**Crystals with the wurtzite structure: density, Debye temperature, lattice parameter c and longitudinal speed of sound**

The table below lists density, Debye temperature, lattice parameter c and longitudinal speed of sound for 9 crystals with the wurtzite structure, all calculated with Stillinger-Weber in LAMMPS 22 Jul 2025.

\begin{tabular}{lrrrr}
\hline
crystal & density (g/cm³) & elastic Debye temperature (K) & c (Å) & longitudinal speed of sound (km/s) \\
\hline
HgTe & 8.086 & 138 & 7.459 & 2.759 \\
HgSe & 8.246 & 166 & 7.025 & 3.050 \\
HgS & 7.687 & 203 & 6.764 & 3.623 \\
ZnTe & 5.644 & 206 & 7.045 & 3.719 \\
CdSe & 5.741 & 255 & 6.986 & 4.074 \\
ZnSe & 5.263 & 267 & 6.546 & 4.333 \\
CdS & 4.830 & 332 & 6.738 & 4.915 \\
ZnS & 4.097 & 289 & 6.243 & 5.163 \\
GaN & 6.054 & 614 & 5.210 & 7.568 \\
\hline
\end{tabular}

The highest density in the table belongs to HgSe at 8.246 g/cm³, and the lowest to ZnS at 4.097 g/cm³. In general, a higher longitudinal speed of sound goes with a lower density in this table. Not every crystal follows the trend. For GaN the longitudinal speed of sound is 7.568 km/s, higher than the 4.333 km/s of ZnSe, and still its density (6.054 g/cm³) is higher than that of ZnSe (5.263 g/cm³). The density goes up steadily along ZnS 4.097 g/cm³, ZnSe 5.263 g/cm³, ZnTe 5.644 g/cm³, as one element moves down its group.